SIESTA 5.4.2 was used with PBEsol to calculate the elastic constant C13 and elastic constant C11 of 16 crystals of three elements. The table gives the results. Unlike the other columns, the mean atomic mass is fixed by the formula. It was not calculated.

```
crystal   structure  mean atomic mass (u)  C13 (GPa)  C11 (GPa)
Sr2SiO4      I4/mmm                  38.2       86.4     234.68
NiCu6Pt      P4/mmm                  79.4      183.0     237.70
WSiGe          I4mm                  94.9      100.1     383.67
AlIn2P3       I-4m2                  58.3       55.9     127.61
HfNbO4        I-4m2                  55.9      156.5     274.43
SiGeSn2        P3m1                  84.5       33.4      74.06
MgCdS2        I-42d                  50.2       55.8      73.86
Ga2GeSe       I-42d                  72.8       36.9      79.63
MgZnO2        P-4m2                  30.4      118.0     205.46
Cd2SeS         P3m1                  84.0       43.0      79.44
ScAlN2         R-3m                  25.0       92.4     482.97
LiBiO3          R3c                  52.8       52.3     161.94
CdHgS2         P3m1                  94.3       48.0      82.00
AlIn2Sb3      I-4m2                 103.7       35.9      82.77
GaCuS2         R-3m                  49.3       46.7     100.43
SrZrO3       P4/mbm                  45.4       97.5     243.20
```

The elastic constant C13 ranges from 33.4 GPa for SiGeSn2 to 183.0 GPa for NiCu6Pt. Crystals with a higher elastic constant C13 mostly have a higher elastic constant C11 as well. Check MgCdS2 and AlIn2Sb3 for yourself. MgCdS2 has the higher elastic constant C13 (55.8 GPa, against 35.9 GPa for AlIn2Sb3), yet its elastic constant C11 (73.86 GPa) is lower than that of AlIn2Sb3 (82.77 GPa).